# Calculated density and mean nearest-neighbour distance for crystals of space group I4/mmm that contain germanium

We calculate the density and mean nearest-neighbour distance of 7 crystals of space group I4/mmm that contain germanium with r2SCAN, running the unnamed code, and collect the results in this table. The mean atomic mass does not come from the calculations. It follows directly from the formula.

| crystal | density (g/cm³) | mean atomic mass (u) | mean nearest-neighbour distance (Å) |
|---|---|---|---|
| W3Ge4 | 13.217 | 120.29 | 2.648 |
| SrAg2Ge2 | 6.931 | 89.72 | 2.726 |
| CaAg2Ge2 | 6.539 | 80.22 | 2.673 |
| YRh2Ge2 | 8.400 | 88.00 | 2.586 |
| BaMg2Ge2 | 4.445 | 66.24 | 2.881 |
| SrPd2Ge2 | 7.430 | 89.14 | 2.696 |
| BaAg2Ge2 | 7.199 | 99.67 | 2.792 |

BaMg2Ge2 has the largest mean nearest-neighbour distance in the table, at 2.881 Å, and YRh2Ge2 has the smallest, at 2.586 Å. In most cases, a crystal whose mean nearest-neighbour distance is larger has a lower density. Compare BaAg2Ge2 with CaAg2Ge2: BaAg2Ge2 has a larger mean nearest-neighbour distance (2.792 Å against 2.673 Å), and still its density is higher (7.199 g/cm³ against 6.539 g/cm³). The mean nearest-neighbour distance rises steadily as one element moves down its group: CaAg2Ge2 2.673 Å, SrAg2Ge2 2.726 Å, BaAg2Ge2 2.792 Å.